The surface energy and mean nearest-neighbour distance given here for 13 films that contain chlorine were obtained by calculation, with SevenNet-l3i5 as the method and SevenNet 0.13.0 as the code.

| crystal | crystal structure | film | surface energy (J/m²) | mean nearest-neighbour distance (Å) |
|---|---|---|---|---|
| TiBrCl(100) | P4/nmm | 6.9 Å | -0.068 | 2.546 |
| CuCl(11-20) | wurtzite | 3.7 Å | 0.010 | 2.237 |
| Rb2TeCl6(111) | Fm-3m | 12.2 Å | 0.029 | 2.787 |
| Cs2PtI3Cl3(11-20) | R3m | 12.1 Å | 0.031 | 2.752 |
| InAuAsCl(100) | Pmn2_1 | 4.1 Å | 0.067 | 2.530 |
| PbClF(11-20) | P6_3/mmc | 4.3 Å | 0.151 | 2.476 |
| Cd2PCl(11-20) | R3m | 8.6 Å | 0.199 | 2.502 |
| LiCl(110) | rock salt | 3.6 Å | 0.222 | 2.316 |
| K3BrCl2(001) | Immm | 13.8 Å | 0.261 | 3.165 |
| Mg2AsCl(11-20) | R3m | 6.5 Å | 0.292 | 2.552 |
| La2CCl(11-20) | R-3m | 7.6 Å | 0.374 | 2.548 |
| CaClF(11-20) | P6_3/mmc | 7.9 Å | 0.446 | 2.433 |
| Mg2PCl(11-20) | P3m1 | 5.9 Å | 0.587 | 2.454 |

Looking at the surface energy column, Mg2PCl(11-20) stands at the top with 0.587 J/m², whereas TiBrCl(100), at -0.068 J/m², has the lowest surface energy of the table. No clear connection between the mean nearest-neighbour distance and the surface energy can be seen in these results. A similar mean nearest-neighbour distance, 2.530 Å for InAuAsCl(100) and 2.548 Å for La2CCl(11-20), does not lead to a similar surface energy here: the values are 0.067 J/m² and 0.374 J/m².